The volume per atom, electronic permittivity and static permittivity given here for 13 crystals that contain selenium are calculated values (r2SCAN+D3(BJ), the unnamed code). The mean atomic mass is not a calculated result but follows directly from the chemical formula.

| crystal | volume per atom (Å³) | electronic relative permittivity | static relative permittivity | mean atomic mass (u) |
|---|---|---|---|---|
| Na7LiSe4 (P-43m) | 24.4 | 3.577 | 7 | 40.31 |
| KLiSe (P4/nmm) | 23.6 | 3.727 | 7 | 41.67 |
| CuSeCN (P6_3mc) | 19.1 | 4.617 | 5 | 42.13 |
| GaPSe2S2 (C2) | 23.9 | 5.973 | 9 | 53.79 |
| CuBSe2 (I-42d) | 16.6 | 8.828 | 10 | 58.07 |
| ZnSe (zinc blende) | 22.4 | 6.389 | 9 | 72.18 |
| Zn4CdSe4S (Imm2) | 22.8 | 6.232 | 9 | 72.19 |
| Zn2AlAgSe4 (I-42m) | 23.3 | 6.338 | 9 | 72.69 |
| AlAgSe2 (P3m1) | 21.0 | 8.178 | 19 | 73.20 |
| SnSeS (P-3m1) | 24.6 | 7.914 | 15 | 76.58 |
| TaCu3Se4 (P-43m) | 22.0 | 6.831 | 7 | 85.93 |
| HfSiSe4 (I4_1/amd) | 24.2 | 9.638 | 16 | 87.08 |
| WSeS (P-3m1) | 19.2 | 11.322 | 11 | 98.29 |

Crystals with a higher electronic permittivity tend to have a higher static permittivity, although not without exception. TaCu3Se4 and GaPSe2S2 do not follow this trend. TaCu3Se4 has the higher electronic permittivity (6.831 against 5.973), but its static permittivity is lower (7 against 9). The same deviation occurs for WSeS relative to AlAgSe2. The higher electronic permittivity belongs to WSeS (11.322 vs. 8.178), but its static permittivity is lower (11 vs. 19). The static permittivity ranges from 5 for CuSeCN to 19 for AlAgSe2. The 3 crystals that contain copper have a mean static permittivity of 7, compared with 11 for the others.

It cannot be concluded from these calculations that all of the crystals can be made. Some have not been realized outside computation.